# Band gaps of crystals that contain potassium

This section reports the band gaps of 7 crystals that contain potassium. The values were computed at the PBEsol level using FLEUR MaX-R8.1. The structures were not relaxed at the level used here. They were relaxed beforehand with r2SCAN. The mean atomic mass requires no calculation of the crystal. It is fixed by the composition.

| crystal | structure | band gap (eV) | mean atomic mass (u) |
|---|---|---|---|
| K2NbRuO6 | Fm-3m | 0.0 | 36.8 |
| KIn6Au4 | P-6m2 | 0.0 | 137.8 |
| KP2 | cubic Laves | 0.0 | 33.7 |
| K2NiCl4 | P4/mmm | 0.5 | 39.8 |
| KMgP | P4/nmm | 1.7 | 31.5 |
| KLaTi2O6 | P4/mmm | 1.8 | 37.0 |
| K2Y2S3O | Pm | 2.2 | 46.0 |

The band gap and the mean atomic mass appear to vary independently of each other within this set.